The density and minimum direct gap of 7 crystals that contain indium appear in the table that follows. They come from calculations with PBEsol, carried out in SIESTA 5.4.2.

```
crystal,structure,density (g/cm³),minimum direct gap (eV)
Sc2AlInO6,R3,4.9,3.34
In2SiGeO7,Cm,5.3,2.36
YInN2,R-3m,7.1,1.78
Al2InAs2P,Imm2,4.0,1.35
AlInCu2O4,P-3m1,5.8,1.20
In2CdO4,spinel,6.8,1.05
AlIn2Sb3,Imm2,5.2,0.27
```

At one end of the range of densities stands YInN2, with 7.1 g/cm³. At the other end is Al2InAs2P, with 4.0 g/cm³. No clear tendency links the densities to the minimum direct gaps of these crystals. If we group together the 4 crystals that contain aluminium, their densities average 5.0 g/cm³. The other crystals average 6.4 g/cm³.